**Computed electronic permittivity and band gap, crystals of space group Pm that contain oxygen**

The table lists electronic permittivity and band gap for 11 crystals of space group Pm that contain oxygen, calculated with PBE in VASP 6.6.1. The mean atomic mass is not a calculated result. It follows from the formula. Measured band gaps are usually larger than those calculated with PBE.

```
crystal,electronic relative permittivity,mean atomic mass (u),band gap (eV)
RbNaH2O2,2.201,23.7,2.514
CsNaH2O2,2.259,31.7,2.465
Li8Ge2SO7,3.219,19.2,2.827
SrPbS2O6,3.696,45.5,3.664
YGaH2O4,3.866,28.1,3.140
La2YScO6,4.126,50.8,3.481
KScHfSnO6,4.194,47.7,2.537
TaSbO5,4.740,54.7,1.035
MgCdPb2O4,4.758,76.9,2.023
Mg2GeSnO4,4.796,38.0,1.711
BaTiSO2,6.010,49.9,1.730
```

The electronic permittivity ranges from 2.201 for RbNaH2O2 to 6.010 for BaTiSO2. In most cases a higher mean atomic mass comes with a higher electronic permittivity. Not every pair follows this. For La2YScO6 the mean atomic mass is 50.8 u, for Mg2GeSnO4 it is 38.0 u, yet the electronic permittivity of La2YScO6, at 4.126, is lower than the 4.796 of Mg2GeSnO4. The mean atomic mass of La2YScO6 is 50.8 u, that of BaTiSO2 is 49.9 u, nearly the same. The electronic permittivity is 4.126 for La2YScO6 but 6.010 for BaTiSO2. The 3 crystals that contain hydrogen have a mean electronic permittivity of 2.775. The others average 4.442.